Calculated entropy at 298 K and formation energy for crystals of space group F-43m that contain tin

The table lists entropy at 298 K and formation energy for 10 crystals of space group F-43m that contain tin, calculated with PET-OMAD-S in UPET. Mean atomic mass comes from the formula alone, not from the calculations.

```
crystal   mean atomic mass (u)  entropy at 298 K (J/(K·mol of atoms))  formation energy (eV/atom)
Na2AgSn                   68.1                                   42.8                      −0.142
Na2AuSn                   90.4                                   43.8                      −0.265
Li2AgSn                   60.1                                   33.1                      −0.400
MgCuPdSn                  78.2                                   40.0                      −0.405
MgAgPdSn                  89.3                                   42.0                      −0.421
LiZnPtSn                  96.5                                   36.5                      −0.537
Li2AuSn                   82.4                                   34.0                      −0.556
LiMgRhSn                  63.2                                   30.1                      −0.559
LiMgPdSn                  64.1                                   32.3                      −0.618
LiMgPtSn                  86.3                                   32.9                      −0.685
```

Where the formation energy is higher, the entropy at 298 K is higher in most cases. The comparison between Li2AgSn and MgAgPdSn breaks the pattern. The formation energy is −0.400 eV/atom for Li2AgSn and −0.421 eV/atom for MgAgPdSn, but the entropy at 298 K of Li2AgSn, 33.1 J/(K·mol of atoms), is lower than the 42.0 J/(K·mol of atoms) found for MgAgPdSn.